### Sheets that contain sulfur and their electron affinity and band gap

This update covers 8 sheets that contain sulfur, with the electron affinity and band gap of each calculated with PBE in GPAW. All geometries come from an earlier relaxation with rev-vdW-DF2.

```
crystal           form  electron affinity (eV)  band gap (eV)
Ge2SeS    single layer                    3.32          1.287
GePbS3    single layer                    3.43          2.236
GeS           3 layers                    3.51          1.400
WS2           3 layers                    3.99          1.255
MoS2      single layer                    4.21          1.728
Ge2Sb2S5      2 layers                    4.91          0.457
Sc2Ge2S5      2 layers                    5.05          0.996
MnPtS4        2 layers                    5.55          0.215
```

On the whole, the band gap goes down as the electron affinity goes up, although some crystals may not fit the trend. A case that breaks the pattern is MoS2 next to Ge2SeS. Its electron affinity is larger, 4.21 eV compared with 3.32 eV, and still its band gap is larger, 1.728 eV compared with 1.287 eV. MnPtS4 comes out on top for electron affinity with 5.55 eV, while Ge2SeS sits at the bottom with 3.32 eV.